# Calculated transverse speed of sound, longitudinal speed of sound and density of crystals of space group P-6m2

This table gives 13 crystals of space group P-6m2 and their transverse speed of sound, longitudinal speed of sound and density. All values come from PET-OMAD-S calculations run in UPET.

| crystal | transverse speed of sound (km/s) | longitudinal speed of sound (km/s) | density (g/cm³) |
|---|---|---|---|
| Sc7Ti | 3.0 | 5.3 | 3.337 |
| Mo2AsN | 3.6 | 6.7 | 9.239 |
| InCuPd2 | 1.7 | 4.1 | 10.402 |
| Al2CuAg | 2.3 | 4.8 | 6.344 |
| Zr4AlSn | 2.7 | 5.0 | 6.821 |
| NbAlC2 | 4.2 | 7.9 | 5.584 |
| TaNb5As6 | 3.2 | 5.6 | 8.855 |
| Ti6ZnSn | 3.3 | 5.9 | 5.908 |
| Ta6AlGeC4 | 2.9 | 5.3 | 13.141 |
| BaAlGa | 2.2 | 3.8 | 4.488 |
| TiNb4AlC2 | 3.4 | 6.2 | 6.729 |
| Zr3WN4 | 3.8 | 6.8 | 9.500 |
| Nb4Se3S | 2.9 | 5.5 | 7.948 |

The longitudinal speed of sound ranges from 3.8 km/s for BaAlGa to 7.9 km/s for NbAlC2. The longitudinal speed of sound and the transverse speed of sound tend to rise together. A higher longitudinal speed of sound usually goes with a higher transverse speed of sound. The tendency does not hold for Nb4Se3S and Sc7Ti. The longitudinal speed of sound of Nb4Se3S is higher: 5.5 km/s against 5.3 km/s. But its transverse speed of sound is lower: 2.9 km/s against 3.0 km/s. The mean longitudinal speed of sound is 6.5 km/s for the 3 crystals that contain carbon. It is 5.3 km/s for the rest.